## The shear modulus and Fermi velocity of crystals of three elements, calculated

The table gives shear modulus and Fermi velocity for 8 crystals of three elements, calculated with PBEsol in the unnamed plane-wave code.

```
crystal	structure	shear modulus (GPa)	mean Fermi velocity (×10⁵ m/s)
Ac2ZnPb	Heusler	15	3.54
ZnSnTe2	Cm	20	7.83
LiPd2Sn	Heusler	24	8.71
HfWSi	P3m1	37	3.56
TiTaW2	Heusler	70	5.41
FeRu2Pb	Heusler	75	3.77
AlMoC2	P-6m2	91	7.71
TaMoN2	Imm2	224	5.09
```

Of the crystals listed, LiPd2Sn has the highest Fermi velocity (8.71 ×10⁵ m/s). The lowest belongs to Ac2ZnPb (3.54 ×10⁵ m/s). The shear modulus and the Fermi velocity show no obvious connection here.